### Distance to the site's neighbours, change in volume per atom, substitution energy and density of states near the Fermi level in a set of point defects in crystals that contain indium

Calculations with PBEsol, performed in the unnamed plane-wave code, provide the distance to the site's neighbours, change in volume per atom, substitution energy and density of states near the Fermi level of the 10 point defects in crystals that contain indium tabulated below.

| crystal | crystal structure | defect | mean distance to neighbours (Å) | change in volume (%) | substitution energy (eV) | DOS within 0.4 eV of the Fermi level (states/eV per atom) |
|---|---|---|---|---|---|---|
| In2Ni3Se2 | R-3m | S-doped, cell of 28 atoms | 2.141 | -0.7 | -0.442 | 0.50 |
| ThInNi | P-62m | Al-doped, cell of 27 atoms | 3.001 | -1.0 | -0.259 | 0.63 |
| Ga2InSb2As | P3m1 | Te-doped, cell of 24 atoms | 2.823 | 1.1 | -0.191 | 0.13 |
| In2FeS4 | spinel | Br-doped, cell of 28 atoms | 2.450 | 1.5 | -0.113 | 0.41 |
| Ga3In5Ir4 | P-43m | Sn-doped, cell of 24 atoms | 2.694 | 1.3 | -0.050 | 0.46 |
| In | I4/mmm | Au-doped, cell of 32 atoms | 3.205 | -1.3 | -0.036 | 0.43 |
| InSb | Cmcm | Ti-doped, cell of 24 atoms | 3.066 | -2.6 | 0.172 | 0.47 |
| InHg | R-3m | Zn-doped, +2.4% biaxial strain in the (0001) plane, cell of 32 atoms | 2.866 | -0.6 | 0.394 | 0.42 |
| InMo6As | Pm-3 | Hg-doped, cell of 32 atoms | 2.800 | 0.0 | 0.524 | 0.52 |
| Sc3InO | Pm-3m | N-doped, cell of 35 atoms | 2.181 | 0.2 | 1.650 | 0.63 |

No clear relation between density of states near the Fermi level and substitution energy can be seen in this table. The defect energies are given for neutral defects, with atoms exchanged with the pure elements.